### Gallium vacancies: maximum atomic spin moment and maximum gap near the Fermi level

In GPAW, with LDA, the maximum atomic spin moment and maximum gap near the Fermi level were calculated for 7 gallium vacancies, and the table reports the results. Relaxation of the crystal structures had been done beforehand with PBE.

```json
[
  {"crystal": "Ga3AlN4", "crystal structure": "P-43m", "defect": "Ga vacancy, cell of 31 atoms", "max. spin moment of an atom (μB)": 0.225, "max. gap near the Fermi level (eV)": 1.648},
  {"crystal": "AlGa2N3", "crystal structure": "P6_3mc", "defect": "Ga vacancy (site 2 of 2), cell of 35 atoms", "max. spin moment of an atom (μB)": 0.270, "max. gap near the Fermi level (eV)": 1.666},
  {"crystal": "GaF3", "crystal structure": "R-3c", "defect": "Ga vacancy, cell of 31 atoms", "max. spin moment of an atom (μB)": 0.365, "max. gap near the Fermi level (eV)": 3.510},
  {"crystal": "AlGaO3", "crystal structure": "Cm", "defect": "Ga vacancy (6-fold site), cell of 29 atoms", "max. spin moment of an atom (μB)": 0.291, "max. gap near the Fermi level (eV)": 3.120},
  {"crystal": "GaN", "crystal structure": "wurtzite", "defect": "Ga vacancy, +4.5% biaxial strain in the (0001) plane, cell of 35 atoms", "max. spin moment of an atom (μB)": 0.241, "max. gap near the Fermi level (eV)": 0.832},
  {"crystal": "Al2Ga3AsP4", "crystal structure": "Imm2", "defect": "Ga vacancy (next to 1 As and 3 P), cell of 29 atoms", "max. spin moment of an atom (μB)": 0.116, "max. gap near the Fermi level (eV)": 0.983},
  {"crystal": "CaGa4O7", "crystal structure": "C2/c", "defect": "Ga vacancy (site 1 of 2), cell of 23 atoms", "max. spin moment of an atom (μB)": 0.439, "max. gap near the Fermi level (eV)": 1.914}
]
```

The largest maximum gap near the Fermi level in the table belongs to the Ga vacancy in GaF3 (3.510 eV), the smallest to the Ga vacancy in GaN (0.832 eV). Crystals with a larger maximum atomic spin moment mostly have a larger maximum gap near the Fermi level as well.

With a maximum atomic spin moment of 0.241 μB, the Ga vacancy in GaN exceeds the Ga vacancy in Ga3AlN4 (0.225 μB) in this respect, yet the maximum gap near the Fermi level of the Ga vacancy in GaN, 0.832 eV, is smaller than that of the Ga vacancy in Ga3AlN4, 1.648 eV. The 3 crystals that contain nitrogen have a mean maximum gap near the Fermi level of 1.382 eV, the others one of 2.382 eV.